Using VASP, the distance to the site's neighbours, change in volume per atom and density of states near the Fermi level of 19 point defects in crystals that contain silicon were calculated with r2SCAN. The results are set out in the table below.

```
crystal     crystal structure                      defect  mean distance to neighbours (Å)  change in volume (%)  DOS within 0.4 eV of the Fermi level (states/eV per atom)
Si3Ge3Sn2                P3m1                    8.33% Al                             2.54                  0.47                                                       0.08
Si7C                    P-4m2   N-doped, cell of 32 atoms                             2.08                 -0.20                                                       0.08
Si3Ge4C                  P3m1  Ga-doped, cell of 32 atoms                             2.33                 -0.13                                                       0.10
Si2Ge3C                  P3m1  Al-doped, cell of 24 atoms                             2.37                  0.26                                                       0.13
ZrCuSiAs               P4/nmm   P-doped, cell of 32 atoms                             2.58                 -0.74                                                       0.17
MoSi4C5                  P3m1  Sb-doped, cell of 40 atoms                             2.09                  1.86                                                       0.21
Co3Ni2Si10               R-3m                      25% Au                             2.60                  3.64                                                       0.24
W4Si5Ge3                 Amm2                      20% Al                             2.67                  1.21                                                       0.24
TiTaSi4                  F222                      25% Sc                             2.73                  1.47                                                       0.26
TiTaSi2Ge2                 C2                      25% In                             2.85                  5.59                                                       0.28
TiSi2                    Fddd                    8.33% Nb                             2.70                  0.31                                                       0.32
NbSiC2                   P3m1  Sb-doped, cell of 32 atoms                             2.13                  0.90                                                       0.33
NiSi                     Pnma                      25% Au                             2.64                 10.59                                                       0.34
Hf2TiIrSi4                 Pm                      25% Zr                             2.67                  0.55                                                       0.44
Hf5Si3               P6_3/mcm                       5% Zr                             3.18                  0.27                                                       0.45
BaSi2                  P6/mmm   K-doped, cell of 36 atoms                             3.52                 -0.48                                                       0.52
Ta2Si                  I4/mcm                      25% Sn                             2.75                  5.30                                                       0.55
Ti3TaSi4                 Pmmm  Sc-doped, cell of 32 atoms                             2.86                  1.43                                                       0.56
ScNbSi                   Fmmm                    12.5% Al                             2.75                  1.06                                                       0.61
```

There is a tendency for density of states near the Fermi level and distance to the site's neighbours to go together: a higher density of states near the Fermi level generally comes with a larger distance to the site's neighbours. The tendency has exceptions. One is Sb-doped NbSiC2, which has a higher density of states near the Fermi level than Co3Ni2Si10 with 25% Au (0.33 states/eV per atom against 0.24 states/eV per atom) but a distance to the site's neighbours of 2.13 Å, smaller than the 2.60 Å of Co3Ni2Si10 with 25% Au.